## Calculated formation energies for crystals of the NiAs type

This table holds calculated formation energies for 11 crystals of the NiAs type. The method is r2SCAN, and the program is GPAW. Unlike the other columns, the mean atomic mass is taken from the formula alone.

| crystal | formation energy (eV/atom) | mean atomic mass (u) |
|---|---|---|
| NbS | -1.101 | 62 |
| RuSi | -0.393 | 65 |
| SiSn | 0.493 | 73 |
| BaO | -2.690 | 77 |
| CoRu | 0.217 | 80 |
| InAs | -0.109 | 95 |
| AsTe | 0.256 | 101 |
| WP | -0.350 | 107 |
| LiBi | -0.193 | 108 |
| PdSb | -0.425 | 114 |
| HfGe | -0.581 | 126 |

Between the formation energy and the mean atomic mass there is no clear pattern here. The formation energy ranges from -2.690 eV/atom for BaO up to 0.493 eV/atom for SiSn.